The table below lists the mean nearest-neighbour distance and density of states near the Fermi level of 14 crystals that contain platinum. All values were calculated with vdW-DF-cx in SIESTA.

```
crystal             mean nearest-neighbour distance (Å)  DOS within 0.2 eV of the Fermi level (states/eV per atom)
CoPtSi2 (Pmc2_1)                                   2.31                                                      0.245
PtWS4 (P2/m)                                       2.41                                                      0.471
PtMoS4 (P2/m)                                      2.41                                                      0.561
NiPtGe2 (Pmc2_1)                                   2.42                                                      0.302
PtIrSi2 (Pmc2_1)                                   2.42                                                      0.153
PtSi (P2_13)                                       2.47                                                      0.250
Pt3TeSe4S (Cm)                                     2.51                                                      0.262
PtGe (Pnma)                                        2.52                                                      0.250
PtMoTe2Se2 (Pm)                                    2.59                                                      0.698
Cu3Pt (Cu3Au type)                                 2.60                                                      0.415
PtSnSe4 (P-3m1)                                    2.65                                                      0.141
ScPt5 (P6/mmm)                                     2.70                                                      0.758
PtTe2 (CdI2 type)                                  2.73                                                      0.449
InPt5Pb (P4/mmm)                                   2.81                                                      0.442
```

The mean nearest-neighbour distance does not follow the density of states near the Fermi level in any clear way across this set. Taking the 3 crystals that contain silicon as one group, their mean density of states near the Fermi level is 0.216 states/eV per atom. The remaining crystals have a mean of 0.432 states/eV per atom.